## Calculated Fermi velocity, mean nearest-neighbour distance and formation energy of crystals of space group F-43m

The table lists the Fermi velocity, mean nearest-neighbour distance and formation energy of 14 crystals of space group F-43m, calculated with r2SCAN in VASP 6.6.1.

```
crystal   mean Fermi velocity (×10⁵ m/s)  mean nearest-neighbour distance (Å)  formation energy (eV/atom)
Li2AuGe                            10.06                               2.6726                      -0.504
Na2InSn                             6.44                               3.2361                      -0.178
Ni2CuSn                             6.45                               2.5690                      -0.020
Ag2AuSn                            10.86                               2.9166                      -0.003
Na2InPb                             6.34                               3.2809                      -0.187
Li2InPd                             9.32                               2.7492                      -0.533
LiCd2Ge                             9.93                               2.9367                      -0.029
Ni2AuSn                             6.18                               2.6795                       0.085
Mg2InPd                            11.70                               2.8710                      -0.403
InCuAgAu                           13.94                               2.8029                      -0.021
HfVMnOs                             3.99                               2.6612                      -0.286
Li2AuSn                            10.88                               2.8051                      -0.558
TaNbW2                              6.85                               2.7942                      -0.065
LiInAuSn                            9.18                               2.9811                      -0.196
```

Formation energy and Fermi velocity show no consistent trend with respect to each other here. Splitting the table into the 5 crystals that contain lithium and the rest gives mean formation energies of -0.364 eV/atom and -0.120 eV/atom.